Below are 12 crystals that contain tungsten. Their minimum direct gap and volume per atom come from SCAN calculations carried out in VASP.

| crystal | structure | minimum direct gap (eV) | volume per atom (Å³) |
|---|---|---|---|
| WSe3 | P-42_1m | 1.1 | 38.249 |
| BeWO4 | F-43m | 5.4 | 19.839 |
| ZrWO5 | I4mm | 1.8 | 19.433 |
| WSnO5 | I4mm | 2.7 | 18.430 |
| TiWO5 | I4mm | 1.0 | 17.298 |
| WO3 | P6/mmm | 1.7 | 14.955 |
| Ba2CaWO6 | I4/m | 3.3 | 14.788 |
| SrWO4 | I4_1/a | 4.9 | 14.613 |
| WO3 | P-42_1m | 1.5 | 13.928 |
| Ba2MgWO6 | Fm-3m | 3.3 | 13.270 |
| WSi2 | P6_222 | 0.9 | 13.189 |
| CaWO4 | I4_1/a | 4.5 | 12.889 |

Among these crystals, WSi2 has the smallest minimum direct gap, 0.9 eV, while that of BeWO4 is largest, 5.4 eV. The minimum direct gap does not follow the volume per atom in any clear way here.